For 9 crystals of space group Pm, density of states near the Fermi level and formation energy were calculated with LDA using GPAW. The results are given below. Mean atomic masses are derived from the formulas, not from the calculations.

| crystal | DOS within 0.2 eV of the Fermi level (states/eV per atom) | mean atomic mass (u) | formation energy (eV/atom) |
|---|---|---|---|
| Ni4SiGe3 | 0.3 | 60 | -0.4417 |
| Zr2TiWSi4 | 0.5 | 66 | -0.6861 |
| Ni3PdSiGe3 | 0.3 | 66 | -0.4480 |
| MnCdSb2S2 | 0.5 | 79 | -0.2526 |
| Ni4PtGe3 | 0.5 | 81 | -0.2927 |
| HfTiSiGe | 0.3 | 82 | -0.7723 |
| Zr2HfWSi4 | 0.5 | 82 | -0.7026 |
| PdIr3Si3Ge | 0.2 | 105 | -0.6361 |
| CuAg5Sn2 | 0.3 | 105 | -0.0053 |

Sorting the entries by formation energy does not produce any clear trend in density of states near the Fermi level. The highest formation energy in the table belongs to CuAg5Sn2 (-0.0053 eV/atom), the lowest to HfTiSiGe (-0.7723 eV/atom). Mean formation energy: -0.6145 eV/atom for the 6 crystals that contain silicon, -0.1835 eV/atom for the remaining ones.